This table holds calculated surface energy, work function and band gap for 10 films with (100) faces that contain lead. The method is PBEsol, and the program is GPAW.

```
crystal          crystal structure    film  surface energy (J/m²)  work function (eV)  band gap (eV)
Y2Pd2Pb(100)                P4/mbm  11.6 Å                    1.3                3.13            0.0
Tl2SnPbTe4(100)               C2/m  22.2 Å                    0.3                4.23            0.0
BaMg2Pb2(100)               P4/nmm   9.9 Å                    0.6                3.52            0.0
AlPb(100)                     C2/m   5.3 Å                    0.5                3.86            0.0
RuPb2(100)                  rutile   6.7 Å                    0.9                4.06            0.0
CdPb2S3(100)                  Immm   6.0 Å                    0.7                4.46            0.0
SnPb(100)                     Pmma   7.1 Å                    0.5                4.13            0.0
Pb6SeS5(100)                  C2/m   6.3 Å                    0.7                4.23            0.0
Ge2SnPb(100)                Pmn2_1   8.8 Å                    0.7                4.45            0.0
Pb3Te2S(100)                I4/mmm   6.7 Å                    0.4                4.37            0.0
```

Surface energy ranges from 0.3 J/m² for Tl2SnPbTe4(100) to 1.3 J/m² for Y2Pd2Pb(100). In this table, work function and surface energy show no clear relation.